## Density, band gap and volume per atom of crystals that contain barium

Here are 11 crystals that contain barium, with their density, band gap and volume per atom as calculated with HISS using the unnamed code.

| crystal | structure | density (g/cm³) | band gap (eV) | volume per atom (Å³) |
|---|---|---|---|---|
| BaCaTi2O6 | Pmm2 | 5.10 | 4.4 | 12.01 |
| Ba2CaTi4PbO12 | Fmm2 | 6.13 | 4.2 | 12.26 |
| BaTiO3 | cubic perovskite | 6.22 | 4.0 | 12.45 |
| BaTi2PbO6 | Pmm2 | 7.12 | 3.7 | 12.51 |
| BaTiO3 | P4mm | 6.09 | 4.1 | 12.71 |
| BaTiO3 | R3m | 6.08 | 4.8 | 12.75 |
| Ba3TiTa2O9 | P-3m1 | 8.09 | 0.0 | 13.22 |
| Ba2HfTiO6 | P4/mmm | 7.36 | 4.1 | 13.47 |
| BaTiS3 | P4mm | 4.20 | 0.7 | 22.25 |
| BaSn5 | P6/mmm | 6.77 | 0.0 | 29.88 |
| BaPb5 | P6/mmm | 9.85 | 0.0 | 32.97 |

For band gap, the 8 crystals that contain oxygen average 3.7 eV, against 0.2 eV for the others. As a rule, the volume per atom falls as the band gap rises in this table. BaTiO3 (R3m) and BaTiO3 (cubic perovskite) go against this tendency. BaTiO3 (R3m) has the larger band gap (4.8 eV against 4.0 eV), yet its volume per atom is larger than that of BaTiO3 (cubic perovskite): 12.75 Å³ compared with 12.45 Å³.